**Computed Poisson's ratio, elastic constant C33 and minimum optical phonon frequency for crystals that contain silicon**

Each of the 7 crystals that contain silicon below is given with its Poisson's ratio, elastic constant C33 and minimum optical phonon frequency. These were calculated with PBE in SIESTA.

| crystal | structure | Poisson's ratio | C33 (GPa) | min. optical phonon at Γ (cm⁻¹) |
|---|---|---|---|---|
| Si3N4 | P6_3/m | 0.28 | 508.19 | 173.75 |
| HfSi2SnO8 | I-4m2 | 0.30 | 427.16 | 119.56 |
| TiSiC2 | R3m | 0.33 | 356.62 | 165.11 |
| Si4SnC5 | I-4m2 | 0.18 | 322.31 | 138.62 |
| LaZn3Si2 | P6/mmm | 0.29 | 151.04 | 38.48 |
| ZnSiSb2 | R3m | 0.33 | 82.70 | 47.28 |
| SiPb3 | P6_3mc | 0.36 | 47.50 | 14.13 |

The minimum optical phonon frequency ranges from 14.13 cm⁻¹ for SiPb3 to 173.75 cm⁻¹ for Si3N4. Most pairs of crystals follow one pattern. The one with the higher minimum optical phonon frequency also has the higher elastic constant C33. One exception is TiSiC2 against HfSi2SnO8. TiSiC2 has the higher minimum optical phonon frequency (165.11 cm⁻¹ against 119.56 cm⁻¹), but its elastic constant C33 is lower: 356.62 GPa against 427.16 GPa.